**Work function and surface energy of films that contain silicon**

This table covers 15 films that contain silicon. For each, the work function and surface energy were computed with PBE. GPAW 26.7.0 was used.

| crystal | crystal structure | film | work function (eV) | surface energy (J/m²) |
|---|---|---|---|---|
| Ni3Si(111) | Cu3Au type | 6.1 Å | 4.9 | 1.8 |
| OsSi(001) | P2_13 | 9.6 Å | 4.9 | 2.7 |
| WSiGe(100) | Cmmm | 4.7 Å | 4.7 | 1.8 |
| Pd2SiGe(110) | P4/mmm | 4.3 Å | 4.6 | 0.6 |
| TiNiSi2(100) | Pmn2_1 | 3.8 Å | 4.5 | 1.4 |
| Mn2GaSi(100) | Pmn2_1 | 3.8 Å | 4.5 | 1.2 |
| TiSi2(010) | Immm | 11.9 Å | 4.4 | 1.8 |
| TaSi2(0001) | P6_422 | 4.4 Å | 4.3 | 2.1 |
| HfSi2(001) | Cmcm | 5.5 Å | 4.3 | 1.6 |
| Ta2V3Si(10-10) | P6_3/mmc | 4.3 Å | 4.3 | 2.9 |
| ZrPtSi2(100) | Pmn2_1 | 6.1 Å | 4.3 | 1.2 |
| TiNiSi(100) | P4/nmm | 9.0 Å | 4.2 | 2.4 |
| TaAlSiC(11-20) | R3m | 9.2 Å | 4.1 | 1.9 |
| ZrNiSi2(010) | Pmn2_1 | 5.7 Å | 3.4 | 2.0 |
| SrSi(001) | Cmcm | 12.1 Å | 2.9 | 0.6 |

For these crystals, the surface energy cannot be told from the work function. No clear relation is found.